For 7 crystals that contain lithium we give the mean nearest-neighbour distance, effective hole mass and effective electron mass. All values were computed with r2SCAN+D3(BJ) using GPAW.

```
crystal                mean nearest-neighbour distance (Å)  hole mass (mₑ)  electron mass (mₑ)
LiAlO2 (R-3m)                                         1.96           1.752                 0.5
Li2O (antifluorite)                                   1.98           1.380                 0.5
Li3N (P6/mmm)                                         2.00           1.344                 0.3
Li3P (P6/mmm)                                         2.44           0.682                 0.4
LiZnP (half-Heusler)                                  2.45           0.246                 0.3
LiZnAs (half-Heusler)                                 2.54           0.172                 0.1
Li2Se (antifluorite)                                  2.58           0.604                 0.4
```

At 2.58 Å, the mean nearest-neighbour distance of Li2Se is the largest in the table. That of LiAlO2, 1.96 Å, is the smallest. Crystals with a larger mean nearest-neighbour distance mostly have a smaller effective hole mass. Compare Li2Se with LiZnP: the mean nearest-neighbour distance is 2.58 Å and 2.45 Å respectively, so Li2Se has the larger mean nearest-neighbour distance, yet its effective hole mass is larger (0.604 mₑ against 0.246 mₑ).